# Minimum direct gaps of crystals that contain lead

For 7 crystals that contain lead we have calculated the minimum direct gaps with mBJ, using VASP 6.6.1, and the results are collected in the following table. The crystal structures had been relaxed beforehand with another method, PBEsol. Unlike the other columns, the mean atomic mass is not calculated but follows from the formula alone.

```
crystal    structure  minimum direct gap (eV)  mean atomic mass (u)
SnPbBi2O6        R32                    1.698                 83.99
CsRbPb2I6     P4/mmm                    1.794                139.42
MgPbSeS          R3m                    1.998                 85.63
BaTi2PbO6     P4/mmm                    2.587                 53.63
Hf2SnPbO6     P4/mmm                    2.980                 77.89
HfTiPb2O6       I4mm                    3.385                 73.68
Na4PbO4          P-1                    3.412                 40.35
```

The minimum direct gap tends to run against the mean atomic mass. Crystals whose mean atomic mass is higher mostly show a smaller minimum direct gap, though not in every case. CsRbPb2I6 is an exception: its mean atomic mass is higher than that of SnPbBi2O6 (139.42 u against 83.99 u), yet its minimum direct gap is larger, 1.794 eV against 1.698 eV. Of all the crystals in the table, Na4PbO4 has the largest minimum direct gap, 3.412 eV, and SnPbBi2O6 the smallest, 1.698 eV.